The table lists the surface energy, work function and density of states near the Fermi level of 8 films with (110) faces, calculated with PBEsol in GPAW.

| crystal | crystal structure | film | surface energy (J/m²) | work function (eV) | DOS within 0.2 eV of the Fermi level (states/eV per atom) |
|---|---|---|---|---|---|
| Li2CdAg(110) | F-43m | 9.1 Å | 0.86 | 3.84 | 0.5 |
| Fe2NiRu(110) | P4/mmm | 8.4 Å | 2.24 | 4.75 | 1.3 |
| CoNi3B2(110) | Fmm2 | 5.4 Å | 2.85 | 4.95 | 0.9 |
| LuH2(110) | fluorite | 3.5 Å | 1.32 | 2.61 | 0.3 |
| CoNiRuGe6(110) | Imm2 | 13.1 Å | 0.98 | 4.70 | 0.5 |
| Sn(110) | fcc | 8.4 Å | 0.49 | 4.10 | 0.6 |
| ScNbGa2(110) | P4/mmm | 8.2 Å | 1.40 | 3.83 | 0.8 |
| TiOs(110) | CsCl type | 6.5 Å | 3.22 | 4.80 | 0.8 |

The work function and the density of states near the Fermi level tend to rise together, with a larger work function usually accompanied by a higher density of states near the Fermi level. One departure from this is found for CoNiRuGe6(110) compared with ScNbGa2(110). The work function is larger for CoNiRuGe6(110) (4.70 eV against 3.83 eV), but the density of states near the Fermi level is lower (0.5 states/eV per atom against 0.8 states/eV per atom).